### A table of crystals of space group I-4 with density, band gap and mean nearest-neighbour distance

The density, band gap and mean nearest-neighbour distance below are computed values. We got them with PBE in Quantum ESPRESSO 7.5, for 12 crystals of space group I-4. Don't count the mean atomic mass as a result. It comes from the formula alone. Measured volumes are usually slightly smaller than those from PBE. So the PBE densities are slightly too low.

```
crystal     density (g/cm³)  mean atomic mass (u)  band gap (eV)  mean nearest-neighbour distance (Å)
TaOsSb2O8               7.8                    62           0.00                                1.964
TaMoSb2O8               6.8                    54           0.00                                1.960
CaTiRuPbO6              6.8                    49           0.00                                2.090
NaScW2O8                6.4                    47           3.21                                1.901
ScZrTiTaO8              6.3                    41           2.78                                1.981
Cr2AgBiO8               5.9                    46           1.38                                1.808
Si4GePbN8               5.3                    36           1.66                                1.780
HfSi5N8                 4.8                    31           3.34                                1.768
SiSnSe4                 4.2                    77           1.58                                2.346
ZrSi5N8                 3.8                    25           3.29                                1.768
TiSi5N8                 3.5                    21           2.67                                1.763
Al2AsPO8                2.4                    24           4.52                                1.650
```

Now compare the density with the mean atomic mass. A higher density mostly comes with a higher mean atomic mass. But look at NaScW2O8 and SiSnSe4. NaScW2O8 has the higher density, 6.4 g/cm³ against 4.2 g/cm³. Yet its mean atomic mass is lower: 47 u against 77 u. Why is SiSnSe4 less dense than NaScW2O8? Its atoms are heavier, after all. The answer is space. Each atom in SiSnSe4 takes 30.85 Å³, against 12.10 Å³ in NaScW2O8. Density is mean atomic mass over volume per atom. So the extra room wins. The density runs from 2.4 g/cm³ for Al2AsPO8 up to 7.8 g/cm³ for TaOsSb2O8.